# Exercise: outward shift of the neighbours, maximum shift of a host atom and gap between filled and empty levels for a set of point defects in crystals that contain oxygen

We calculated the outward shift of the neighbours, maximum shift of a host atom and gap between filled and empty levels for 7 point defects in crystals that contain oxygen with PBE in VASP. The results are given in the table.

| crystal | crystal structure | defect | mean outward shift of neighbours (Å) | max. shift of a host atom (Å) | gap between filled and empty levels (eV) |
|---|---|---|---|---|---|
| ScAlIn2O6 | Cm | Al-on-In antisite (6-fold site), cell of 30 atoms | −0.1 | 0.40 | 1.951 |
| La3NbO7 | Cmcm | O vacancy (next to 2 Nb), cell of 43 atoms | 0.0 | 0.25 | 0.514 |
| ZrHfO4 | I4_1/a | Zr-on-Hf antisite, cell of 24 atoms | 0.0 | 0.02 | 4.207 |
| HfTi3O8 | P-4m2 | Hf-on-Ti antisite (site 1 of 2), cell of 48 atoms | 0.1 | 0.11 | 2.092 |
| Si3GeO8 | C2 | Ge-on-Si antisite (site 1 of 2), cell of 24 atoms | 0.1 | 0.18 | 4.280 |
| Cs3ScV2O8 | P-3m1 | O vacancy (2-fold site), cell of 27 atoms | 0.2 | 0.22 | 0.323 |
| TiMoBi2O8 | C2 | O vacancy (site 2 of 4), cell of 23 atoms | 0.7 | 0.70 | 0.000 |

The table showed a tendency for the maximum shift of a host atom to be smaller in crystals whose gap between filled and empty levels was larger. For the Al-on-In antisite in ScAlIn2O6 compared with the O vacancy in Cs3ScV2O8, the tendency was reversed. The gap between filled and empty levels was 1.951 eV against 0.323 eV, while the maximum shift of a host atom was 0.40 Å against 0.22 Å, so the Al-on-In antisite in ScAlIn2O6 had the larger gap between filled and empty levels and still the larger maximum shift of a host atom.